## Computed shortest interatomic distance and band gap of crystals that contain silver

We calculated the shortest interatomic distance and band gap of 6 crystals that contain silver. The method was PBE, and the program was the unnamed code. The results are in the table. Unlike the other columns, the mean atomic mass was not computed. It was derived from the formula.

```
crystal,structure,shortest distance (Å),band gap (eV),mean atomic mass (u)
Ag2S,antifluorite,2.700,0.0,82.60
AgInTe2,chalcopyrite,2.813,0.1,119.47
AgF,zinc blende,2.367,0.3,63.43
Cs2AgBiBr6,Fm-3m,2.854,1.3,106.21
AgI,zinc blende,2.870,1.3,117.39
AgI,wurtzite,2.870,1.4,117.39
```

- The band gap ranged from 0.0 eV for Ag2S to 1.4 eV for AgI (wurtzite).
- Shortest interatomic distance and band gap tended to rise together. A larger shortest interatomic distance usually came with a larger band gap.
- Compare Ag2S with AgF. The shortest interatomic distance of Ag2S was 2.700 Å, that of AgF was 2.367 Å. The band gap came to 0.0 eV and 0.3 eV. So the band gap of Ag2S was smaller, against the tendency.